The volume per atom, formation energy and minimum optical phonon frequency of 7 crystals of space group C2/m were calculated with PET-OMat-S by means of UPET. The values are reported in the table below. The column of mean atomic masses is derived from the formulae and does not depend on the calculations.

| crystal | volume per atom (Å³) | formation energy (eV/atom) | mean atomic mass (u) | min. optical phonon at Γ (cm⁻¹) |
|---|---|---|---|---|
| Ti4CN3 | 9.8 | -1.5780 | 30.7 | 193.87 |
| Y5InN6 | 14.5 | -1.4457 | 53.6 | 85.10 |
| La2Sc2InN5 | 14.7 | -1.1831 | 55.3 | -142.45 |
| Au3Pd2 | 16.8 | -0.0997 | 160.8 | 72.06 |
| CrNiB8 | 7.5 | -0.0435 | 19.7 | 165.74 |
| Fe4Ni3 | 11.5 | 0.0879 | 57.1 | -61.25 |
| MnCuB8 | 7.8 | 0.1531 | 20.5 | 122.51 |

- As a rule, though not without exceptions, the crystals with the larger volumes per atom are also those with the higher mean atomic masses.
- Comparison of Y5InN6 with Fe4Ni3 shows a departure from this pattern. The volume per atom of Y5InN6 is larger (14.5 Å³ compared with 11.5 Å³), whereas its mean atomic mass is lower (53.6 u compared with 57.1 u).
- Among the crystals listed, Au3Pd2 has the largest volume per atom, at 16.8 Å³, whereas the smallest volume per atom, 7.5 Å³, belongs to CrNiB8.

Imaginary frequencies are given in the table with a negative sign. Their presence shows that the structure, as given, is not stable.